## Results for crystals that contain lithium: density and volume per atom

We calculated the density and volume per atom of 14 crystals that contain lithium with PBE in VASP and give the results in the table. The mean atomic mass is read off the formula, so it does not depend on the calculations.

| crystal | density (g/cm³) | mean atomic mass (u) | volume per atom (Å³) |
|---|---|---|---|
| LiBe3H6 (P4_2/m) | 0.9 | 4 | 7.00 |
| Li3O2 (Pn-3m) | 1.9 | 11 | 9.44 |
| Li3AgB5 (Cmmm) | 2.7 | 20 | 12.30 |
| Li4Ge2B (R3m) | 3.3 | 26 | 13.39 |
| Li2GeN (Immm) | 3.1 | 25 | 13.44 |
| Li3NbBe2P4 (P-4m2) | 2.9 | 26 | 14.81 |
| LiTi (CsCl type) | 2.8 | 27 | 15.97 |
| Li2S3 (P-62m) | 2.3 | 22 | 16.20 |
| Li2Ge4N (P4/mmm) | 4.6 | 45 | 16.34 |
| Li3Ge2 (P-3m1) | 2.8 | 33 | 20.00 |
| LiHgS (P4/nmm) | 6.5 | 80 | 20.31 |
| Li2Mo3Sb (P4/mmm) | 5.1 | 71 | 23.19 |
| Li2Y (cubic Laves) | 2.4 | 34 | 23.69 |
| LiSe6 (Pm-3m) | 2.6 | 69 | 43.63 |

Crystals with a larger volume per atom mostly have a higher mean atomic mass as well, though not in every case. One case against the tendency: Li2S3 has a volume per atom of 16.20 Å³ and Li4Ge2B one of 13.39 Å³, but the mean atomic mass of Li2S3 (22 u) is lower than that of Li4Ge2B (26 u). Of the crystals in the table, LiSe6 has the largest volume per atom, 43.63 Å³, and LiBe3H6 the smallest, 7.00 Å³. A similar volume per atom does not mean a similar mean atomic mass: Li3Ge2 and LiHgS have volumes per atom of 20.00 Å³ and 20.31 Å³ but mean atomic masses of 33 u and 80 u.